# Calculated minimum direct gap and ionisation energy of single layers

For 10 single layers, the table gives the minimum direct gap and ionisation energy. The calculations used HSE06+D3(BJ) as implemented in VASP. All structures were first relaxed with PBE.

\begin{tabular}{lrr}
\hline
crystal & minimum direct gap (eV) & ionisation energy (eV) \\
\hline
GeSnO4 & 4.6 & 9.687 \\
GeSnSe4 & 1.0 & 6.346 \\
LiCuBr2 & 4.1 & 6.765 \\
GeSnI4 & 3.0 & 6.314 \\
Bi2Te3 & 1.7 & 5.738 \\
InI3 & 2.9 & 7.130 \\
CdSiCl6 & 5.2 & 8.585 \\
BiI3 & 3.4 & 7.221 \\
Sb2Te3 & 1.2 & 5.222 \\
AlI3 & 3.4 & 6.901 \\
\hline
\end{tabular}

There is a tendency for the minimum direct gap to increase with the ionisation energy. An exception is GeSnSe4. Its ionisation energy is higher than that of Bi2Te3 (6.346 eV against 5.738 eV), but its minimum direct gap is smaller: 1.0 eV against 1.7 eV. The highest ionisation energy in the table is that of GeSnO4, 9.687 eV. The lowest is that of Sb2Te3, 5.222 eV.